## Effective electron mass and band gap for crystals that contain sulfur

Using LAK as implemented in VASP, the effective electron mass and band gap were calculated for 17 crystals that contain sulfur. The results are shown below. The structures were not relaxed with the same method: that step was done earlier with r2SCAN. The mean atomic mass is not a result of the calculations. It follows directly from the chemical formula.

| crystal | electron mass (mₑ) | band gap (eV) | mean atomic mass (u) |
|---|---|---|---|
| SnPb4Se2S3 (I4mm) | 0.22 | 0.4 | 120.2 |
| In4TeSe2S (Fmm2) | 0.40 | 0.4 | 97.1 |
| SnAsPS6 (R3) | 0.34 | 0.7 | 46.3 |
| Cd4Te2SeS (Pm) | 0.13 | 0.8 | 102.0 |
| Cd4TeS3 (Cm) | 0.16 | 1.1 | 84.2 |
| SnS (Pnma) | 0.30 | 1.4 | 75.4 |
| Zn2Cd3HgS6 (Cm) | 0.18 | 1.7 | 71.7 |
| MgCd2Te2S (Imm2) | 0.17 | 1.7 | 89.4 |
| MgCd4HgSeS5 (Cm) | 0.18 | 1.7 | 76.2 |
| P2S5 (Fdd2) | 0.64 | 2.0 | 31.7 |
| SrAgSCl (P4/nmm) | 0.36 | 2.0 | 65.8 |
| SrAgHS (P4/nmm) | 0.34 | 2.1 | 57.1 |
| SiGeSnS6 (Cc) | 0.67 | 2.5 | 45.8 |
| MgZn3S4 (Pm) | 0.24 | 3.4 | 43.6 |
| NaHSO4 (P2_1/c) | 0.53 | 6.3 | 17.2 |
| CaMg2S3O12 (P6_3/m) | 0.66 | 6.4 | 20.9 |
| MgSO4 (Cmcm) | 0.48 | 6.7 | 20.1 |

Of the crystals in the table, SiGeSnS6 has the largest effective electron mass, 0.67 mₑ, and Cd4Te2SeS the smallest, 0.13 mₑ. Here the effective electron mass and the mean atomic mass tend to move in opposite directions. A case that runs against it is In4TeSe2S, whose effective electron mass of 0.40 mₑ exceeds the 0.18 mₑ of Zn2Cd3HgS6, while its mean atomic mass of 97.1 u is higher than the value for Zn2Cd3HgS6, 71.7 u. Likewise, SnPb4Se2S3 and Cd4TeS3 do not follow the tendency. For SnPb4Se2S3 we find an effective electron mass of 0.22 mₑ and a mean atomic mass of 120.2 u, for Cd4TeS3 an effective electron mass of 0.16 mₑ and a mean atomic mass of 84.2 u. So SnPb4Se2S3 has the larger effective electron mass, while its mean atomic mass is higher.